# Lattice parameter a and minimum direct gap of crystals of space group P-3m1 that contain arsenic

For 7 crystals of space group P-3m1 that contain arsenic we have calculated the lattice parameter a and minimum direct gap with LDA, using Quantum ESPRESSO 7.5, and the results are collected in the following table. Unlike the other columns, the mean atomic mass is not calculated but follows from the formula alone.

```
crystal   a (Å)  minimum direct gap (eV)  mean atomic mass (u)
MgBe2As2   3.73                      2.5                  38.4
CaMg2As2   4.29                      1.7                  47.7
SrMg2As2   4.35                      1.6                  57.2
BaMg2As2   4.42                      1.5                  67.2
CaCd2As2   4.32                      0.3                  82.9
SrCd2As2   4.39                      0.2                  92.5
BaCd2As2   4.46                      0.2                 102.4
```

The largest lattice parameter a in the table belongs to BaCd2As2 (4.46 Å), the smallest to MgBe2As2 (3.73 Å). As a broad tendency, the crystals with the higher mean atomic mass are also those with the larger lattice parameter a, but the tendency admits exceptions. CaCd2As2 is an exception: its mean atomic mass is higher than that of SrMg2As2 (82.9 u against 57.2 u), yet its lattice parameter a is smaller, 4.32 Å against 4.35 Å.